Computed values of shear modulus and density for crystals that contain chromium

For this report I calculated the shear modulus and density of 15 crystals that contain chromium with PET-OMat-S, using UPET 0.3.1, and the results are collected in the table.

| crystal | structure | shear modulus (GPa) | density (g/cm³) |
|---|---|---|---|
| Cr5NiTe6 | P-3m1 | 24.16 | 6.8 |
| MnCrTe2 | P4/mmm | 26.86 | 6.4 |
| CrWMo2O12 | P1 | 36.84 | 4.7 |
| CrPbO2 | P4/mmm | 40.22 | 8.1 |
| CrPbO3 | cubic perovskite | 44.59 | 8.6 |
| Zn4Cr3Cu | Im-3m | 46.23 | 7.0 |
| Nb3Cr3Ga2 | R32 | 61.00 | 8.0 |
| MnCrCoRh | P4/nmm | 72.69 | 8.7 |
| CrFeC2 | P-6m2 | 88.54 | 5.8 |
| Cr3CN2 | Immm | 102.72 | 6.2 |
| Cr2WMoN4 | Fmm2 | 144.18 | 9.9 |
| Ti3CrAlN5 | Cm | 148.09 | 5.3 |
| Ti3CrN4 | P-6m2 | 153.22 | 5.6 |
| CrMo2N3 | Cmc2_1 | 177.27 | 8.3 |
| NbCrMo2N4 | P2/m | 191.27 | 8.2 |

As far as this table shows, the shear modulus does not follow the density in any obvious way. I found the highest density for Cr2WMoN4, at 9.9 g/cm³, while the lowest belongs to CrWMo2O12, at 4.7 g/cm³. A similar density does not mean a similar shear modulus here. CrPbO2 and NbCrMo2N4 have densities of 8.1 g/cm³ and 8.2 g/cm³, but shear moduli of 40.22 GPa and 191.27 GPa.